### Mean nearest-neighbour distance and band gap of crystals that contain sodium

Calculations with PBE, run in VASP 6.6.1, provide the mean nearest-neighbour distance and band gap of the 14 crystals that contain sodium in the table below.

```
crystal    structure  mean nearest-neighbour distance (Å)  band gap (eV)
K3NaPb8         P3m1                                3.533          0.000
Na4Tl3Cu       P-4m2                                3.155          0.000
Na2Se       P6_3/mmc                                2.971          1.088
Na3SeS2       P4/mmm                                2.949          0.000
NaInSe2         R-3m                                2.866          0.974
NaSnHBr2      P4/mmm                                2.709          0.000
Na2TiCl6       Fm-3m                                2.590          1.996
Na3SbS4      P-42_1c                                2.588          1.923
NaBTe2          Amm2                                2.423          0.000
NaSr3SbO6       R-3c                                2.208          2.890
Na2Hf2O5      P4/mmm                                2.168          1.940
NaVO2           C2/m                                2.113          0.000
NaLiNi4O6      P-3m1                                2.043          0.000
NaMo3O9       P6/mmm                                1.979          0.000
```

The smallest mean nearest-neighbour distance belongs to NaMo3O9 (1.979 Å), the largest mean nearest-neighbour distance to K3NaPb8 (3.533 Å). The data give no clear link between the band gap and the mean nearest-neighbour distance.